Substitution energy and maximum gap near the Fermi level of point defects in crystals that contain antimony

Calculated values of substitution energy and maximum gap near the Fermi level for 10 point defects in crystals that contain antimony follow. All runs used PBE+D3(BJ) in GPAW.

\begin{tabular}{lrrrr}
\hline
crystal & crystal structure & defect & substitution energy (eV) & max. gap near the Fermi level (eV) \\
\hline
BiSb3Te6 & Cm & Sc-doped, cell of 30 atoms & -2.615 & 0.38 \\
Sb2SeSI2 & P2\_1/m & Ti-doped, cell of 24 atoms & -1.245 & 0.96 \\
Sb2TeSeS & R3m & Sn-doped, cell of 35 atoms & -0.173 & 0.49 \\
Sb2Se3 & Pnma & I-doped, cell of 40 atoms & 0.300 & 0.81 \\
Sc2BiSbTe2Se4 & P1 & P-doped, cell of 30 atoms & 0.664 & 0.25 \\
BiSb3Te3Se3 & R3m & P-doped, cell of 30 atoms & 1.137 & 0.22 \\
Bi3SbTe6 & R3m & P-doped, cell of 30 atoms & 1.150 & 0.21 \\
SbSeI & Pnma & As-doped, cell of 24 atoms & 1.450 & 1.05 \\
Sb4Se3S3 & Pm & As-doped, cell of 40 atoms & 1.532 & 0.69 \\
SbSI & Pnma & Te-doped, cell of 24 atoms & 1.786 & 1.02 \\
\hline
\end{tabular}

Across these entries, substitution energy and maximum gap near the Fermi level vary without a clear connection. Mean maximum gap near the Fermi level: 0.31 eV for the 5 crystals that contain tellurium, 0.91 eV for the rest. All defects are neutral. Their energies refer to exchange of atoms with the pure elements.